Below you will find 10 crystals of four elements. Their mean nearest-neighbour distance and formation energy were calculated with PBEsol, and VASP was the program used. Keep in mind that the mean atomic mass needs no calculation of this kind, since the formula already fixes it.

| crystal | structure | mean nearest-neighbour distance (Å) | formation energy (eV/atom) | mean atomic mass (u) |
|---|---|---|---|---|
| Sc2AlB3N6 | P31m | 1.6697 | -0.8887 | 19.45 |
| ZrSiGe2O8 | C2/m | 1.8492 | -2.3934 | 32.71 |
| CaZnGe2O6 | P4/mmm | 1.9987 | -1.7217 | 34.67 |
| TaNbB2O8 | Pmma | 1.5655 | -2.7737 | 35.29 |
| LaLuSc2O6 | P4/mmm | 2.1525 | -3.2269 | 49.98 |
| Zr2TiNbSi4 | Pmmm | 2.6239 | -0.5609 | 54.45 |
| MnFeCoNi9 | Amm2 | 2.4449 | -0.0454 | 58.16 |
| AlAuIr3B7 | Pm | 2.0061 | 0.0441 | 73.02 |
| BaNiTeS | Pmm2 | 2.6088 | -1.0322 | 88.92 |
| AlGa4InSb6 | P3m1 | 2.6692 | -0.0847 | 95.94 |

The largest mean nearest-neighbour distance belongs to AlGa4InSb6, at 2.6692 Å. At the other end sits TaNbB2O8, whose mean nearest-neighbour distance of 1.5655 Å is the smallest in the table. As a general pattern, the mean atomic mass tends to be higher where the mean nearest-neighbour distance is larger. Some crystals may not follow it. Exceptions do occur, such as ZrSiGe2O8 compared with TaNbB2O8. With 1.8492 Å against 1.5655 Å, ZrSiGe2O8 has the larger mean nearest-neighbour distance, but its mean atomic mass (32.71 u) is lower than that of TaNbB2O8 (35.29 u).